Films that contain cobalt: net spin moment per atom and density of states near the Fermi level

Here we have 9 films that contain cobalt, and the table gives their net spin moment per atom and density of states near the Fermi level as we calculate them with r2SCAN+rVV10 in the unnamed plane-wave code. We take the crystal structures as relaxed beforehand with PBEsol, and compute everything here on top of them.

| crystal | crystal structure | film | net moment per atom (μB) | DOS within 0.2 eV of the Fermi level (states/eV per atom) |
|---|---|---|---|---|
| CoRu(001) | Cmcm | 11.7 Å | 0.836 | 1.25 |
| CoCu5Pt(010) | Cm | 5.2 Å | 0.294 | 0.40 |
| Co3B(001) | Pnma | 6.5 Å | 1.121 | 0.73 |
| Co2Cu(001) | P2/m | 18.2 Å | 1.229 | 0.65 |
| Co4Pd3(100) | – | 10 Å, Pd at the surface | 1.255 | 0.82 |
| Co2Ni2Cu(10-11) | R-3m | 8.5 Å | 1.043 | 0.84 |
| Co4Pd2Pt(100) | – | 10 Å, Pt at the surface | 1.275 | 0.83 |
| CoNiRu(001) | P2_1/m | 12.3 Å | 1.072 | 1.23 |
| MnCo2Si(110) | Heusler | 5.9 Å | 1.363 | 0.53 |

Knowing the net spin moment per atom of a crystal here tells us little about its density of states near the Fermi level. The 3 crystals that contain copper have a mean net spin moment per atom of 0.855 μB, and the others have one of 1.154 μB. If we scan the net spin moment per atom column, MnCo2Si(110) comes out on top and CoCu5Pt(010) ends up at the bottom.